Table of distance to the site's neighbours, change in volume per atom and substitution energy for carbon-doped crystals that contain nitrogen

Listed below are 7 carbon-doped crystals that contain nitrogen with their distance to the site's neighbours, change in volume per atom and substitution energy, as calculated with PET-OMat-S in UPET.

| crystal | crystal structure | defect | mean distance to neighbours (Å) | change in volume (%) | substitution energy (eV) |
|---|---|---|---|---|---|
| AlN | wurtzite | C-doped, cell of 36 atoms | 1.926 | 1.4 | 4.505 |
| GaInN2 | Cm | C-doped, cell of 36 atoms | 2.060 | 0.6 | 2.748 |
| GeSn2N4 | Pm | C-doped, cell of 28 atoms | 2.106 | -1.6 | 2.688 |
| HfTi7N4 | Amm2 | C-doped, cell of 24 atoms | 2.114 | 0.6 | 1.944 |
| Hf3VN4 | Cmmm | C-doped, cell of 32 atoms | 2.204 | 0.5 | 1.385 |
| TaNbN2 | P-6m2 | C-doped, cell of 36 atoms | 2.212 | 0.2 | 0.973 |
| ZrN | rock salt | C-doped, cell of 32 atoms | 2.281 | 0.5 | 1.473 |

A larger distance to the site's neighbours mostly went together with a lower substitution energy. The tendency did not hold for C-doped ZrN and C-doped Hf3VN4. With a larger distance to the site's neighbours (2.281 Å against 2.204 Å), C-doped ZrN nevertheless had the higher substitution energy of the two (1.473 eV against 1.385 eV). C-doped ZrN showed the largest distance to the site's neighbours in the table (2.281 Å), while the smallest distance to the site's neighbours, 1.926 Å, was found for C-doped AlN. The energies listed were for neutral defects, where atoms were exchanged with the pure elements.